# Calculated densities of states near the Fermi level of crystals of two elements

For 7 crystals of two elements, the densities of states near the Fermi level were computed with revPBE, using GPAW 26.7.0. The results are given in the table. We took the structures as relaxed with PBE and did not relax them again. The mean atomic mass is included for reference. It is fixed by the formula, not computed.

| crystal | structure | DOS within 0.2 eV of the Fermi level (states/eV per atom) | mean atomic mass (u) |
|---|---|---|---|
| TiRu | CsCl type | 0.26 | 74.5 |
| In2Au3 | P-3m1 | 0.28 | 164.1 |
| TiSi | Pnma | 0.31 | 38.0 |
| NiSi | P2_13 | 0.34 | 43.4 |
| CaSi | Cmcm | 0.44 | 34.1 |
| HfPd5 | F-43m | 0.71 | 118.4 |
| Fe3Pd | Cu3Au type | 1.15 | 68.5 |

Of all the crystals listed, Fe3Pd has the highest density of states near the Fermi level, at 1.15 states/eV per atom. The lowest value belongs to TiRu, at 0.26 states/eV per atom. Sorting the table by density of states near the Fermi level does not bring the mean atomic mass into any recognizable order.